# Crystals that contain scandium: band gaps

Here we look at 11 crystals that contain scandium. Their band gaps were calculated in the unnamed code with HSE06+D3(BJ)-ATM, and the table below shows the results. Before these calculations, all structures were relaxed with a different method, PBE. The mean atomic mass in the table is not a result of the calculations, since it follows directly from the chemical formula.

```
crystal             mean atomic mass (u)  band gap (eV)
La2ScTiO6 (I4/m)                      47           0.00
Y2Sc3N5 (I4/mmm)                      38           1.02
Sc4AlN5 (I4/mmm)                      28           1.07
Sc3Al2N5 (I4/mmm)                     26           1.15
Sc4InN5 (I4/mmm)                      36           1.26
Sc3In2N5 (I4/mmm)                     43           1.38
Sc3InN4 (P4/mmm)                      38           1.39
ScN (P6_3/mmc)                        29           1.52
Sc3AlGaN5 (Imm2)                      30           1.96
Ba2ScTaO6 (P4/mmm)                    60           2.40
Ca2Sc2O5 (Ima2)                       28           5.13
```

If you compare the mean atomic mass with the band gap, you will not find a consistent pattern in this table. The band gap ranges from 0.00 eV for La2ScTiO6 up to 5.13 eV for Ca2Sc2O5.